This table contains 7 point defects in crystals that contain tin. For each, the maximum gap near the Fermi level and substitution energy were calculated with PBEsol in ABINIT 10.8.3.

| crystal | crystal structure | defect | max. gap near the Fermi level (eV) | substitution energy (eV) |
|---|---|---|---|---|
| Hf2SiSnO8 | I-4m2 | Y-doped, cell of 24 atoms | 3.335 | 2.69 |
| HfSnO4 | Cmmm | In-doped, −0.8% biaxial strain in the (010) plane, cell of 24 atoms | 2.629 | 8.08 |
| Ge2SnTe2Se | P3m1 | S-doped, cell of 24 atoms | 0.295 | 0.01 |
| SnSiO4 | Cmmm | N-doped, cell of 24 atoms | 1.362 | 4.47 |
| SnSO | P2_13 | Sc-doped, cell of 24 atoms | 0.557 | −3.55 |
| SnO2 | Cmmm | Sb-doped, +1% biaxial strain in the (110) plane, cell of 24 atoms | 0.368 | 1.24 |
| HfSn3O8 | P2/m | In-doped, cell of 24 atoms | 1.756 | 2.36 |

In the table, the maximum gap near the Fermi level of Y-doped Hf2SiSnO8 (3.335 eV) is the largest, and that of S-doped Ge2SnTe2Se (0.295 eV) the smallest. Crystals with a higher substitution energy tend to have a larger maximum gap near the Fermi level. The tendency does not hold for In-doped HfSnO4 compared with Y-doped Hf2SiSnO8. Although the substitution energy of In-doped HfSnO4 is higher, at 8.08 eV against 2.69 eV, its maximum gap near the Fermi level of 2.629 eV is smaller than the 3.335 eV of Y-doped Hf2SiSnO8. Defect energies are given for neutral defects, with atoms exchanged with the pure elements.